Crystals of space group Amm2: refractive index, minimum optical phonon frequency and maximum zone-centre phonon frequency without LO shift

We report here the refractive index, minimum optical phonon frequency and maximum zone-centre phonon frequency without LO shift of 10 crystals of space group Amm2. Each value comes from a PBEsol calculation run in the unnamed plane-wave code.

| crystal | long-wavelength refractive index | min. optical phonon at Γ (cm⁻¹) | max. phonon at Γ, no LO shift (cm⁻¹) |
|---|---|---|---|
| Ba2TiSnO6 | 2.3 | 94 | 686.7 |
| BaNb6O16 | 2.6 | -205 | 851.0 |
| BaCaTi2O6 | 2.4 | -37 | 757.0 |
| Al4AsP3 | 2.9 | 81 | 425.9 |
| NbSn2BiO6 | 2.5 | 56 | 779.8 |
| Ag5PS4Cl2 | 2.6 | 22 | 499.9 |
| BaCaHf2O6 | 2.1 | -90 | 786.7 |
| BaCaSn2O6 | 2.1 | -90 | 762.9 |
| Ba2ZrTiO6 | 2.3 | 87 | 708.8 |
| Nb6PbO16 | 2.6 | -179 | 855.2 |

The highest maximum zone-centre phonon frequency without LO shift in the table belongs to Nb6PbO16, at 855.2 cm⁻¹, and the lowest to Al4AsP3, at 425.9 cm⁻¹. There is a general tendency for the maximum zone-centre phonon frequency without LO shift to be lower in crystals whose minimum optical phonon frequency is higher. An exception is found in Ba2TiSnO6 and Al4AsP3. The minimum optical phonon frequency is 94 cm⁻¹ for Ba2TiSnO6 and 81 cm⁻¹ for Al4AsP3, so Ba2TiSnO6 has the higher minimum optical phonon frequency, while its maximum zone-centre phonon frequency without LO shift, 686.7 cm⁻¹, is higher than that of Al4AsP3, 425.9 cm⁻¹. The same kind of deviation is seen between NbSn2BiO6 and BaCaTi2O6. The minimum optical phonon frequency of NbSn2BiO6 is higher than that of BaCaTi2O6 (56 cm⁻¹ and -37 cm⁻¹), and yet the maximum zone-centre phonon frequency without LO shift of NbSn2BiO6 is higher, at 779.8 cm⁻¹ against 757.0 cm⁻¹. Among the entries, 3 contain niobium. Their mean maximum zone-centre phonon frequency without LO shift is 828.7 cm⁻¹, compared with 661.1 cm⁻¹ for the rest. Negative entries in the phonon table are how imaginary frequencies are listed. Any such entry means that the structure, as given, is not stable.